### Calculated defect formation energy, maximum shift of a host atom and density of states near the Fermi level for point defects in crystals that contain indium

This update covers 10 point defects in crystals that contain indium, with the defect formation energy, maximum shift of a host atom and density of states near the Fermi level of each calculated with PBE in the unnamed code.

| crystal | crystal structure | defect | defect formation energy (eV) | max. shift of a host atom (Å) | DOS within 0.4 eV of the Fermi level (states/eV per atom) |
|---|---|---|---|---|---|
| La6MgIn | Cm | La vacancy (site 4 of 6), cell of 23 atoms | 1.56 | 0.28 | 1.411 |
| In2TeSe | P4/mmm | Te vacancy, cell of 31 atoms | 0.82 | 0.30 | 0.362 |
| In2Te3 | Immm | Te vacancy (site 1 of 4), cell of 29 atoms | 0.36 | 0.30 | 0.483 |
| Ga2InAu2 | P6_3/mmc | Au vacancy, cell of 29 atoms | 1.27 | 0.31 | 0.408 |
| AlIn5Sb4N2 | Pm | Cu interstitial, cell of 25 atoms | 0.57 | 0.32 | 0.219 |
| InSbTe3 | P-1 | Sb-on-In antisite, cell of 30 atoms | 0.45 | 0.37 | 0.340 |
| AlIn6 | C2/m | In interstitial, cell of 36 atoms | 0.62 | 0.61 | 0.443 |
| Ga4In2Sb5P | Pm | Ga vacancy (site 4 of 4), cell of 23 atoms | 2.26 | 0.61 | 0.334 |
| AlIn2SbP2 | I4mm | Sb-on-P antisite (next to 5 In), cell of 30 atoms | −0.12 | 1.76 | 0.308 |
| ScGa2InSe6 | P-3m1 | In interstitial, cell of 41 atoms | −1.19 | 3.76 | 0.185 |

As a rough rule here, the higher the density of states near the Fermi level, the smaller the maximum shift of a host atom. The In interstitial in AlIn6 and the Cu interstitial in AlIn5Sb4N2 go against this. The density of states near the Fermi level of the In interstitial in AlIn6 is higher (0.443 states/eV per atom versus 0.219 states/eV per atom), but its maximum shift of a host atom, 0.61 Å, is larger than the 0.32 Å of the Cu interstitial in AlIn5Sb4N2. None of the other crystals reaches the density of states near the Fermi level of the La vacancy in La6MgIn, which is 1.411 states/eV per atom, and none goes below that of the In interstitial in ScGa2InSe6, which is 0.185 states/eV per atom.

The defects are neutral, and their energies are for atoms exchanged with the pure elements.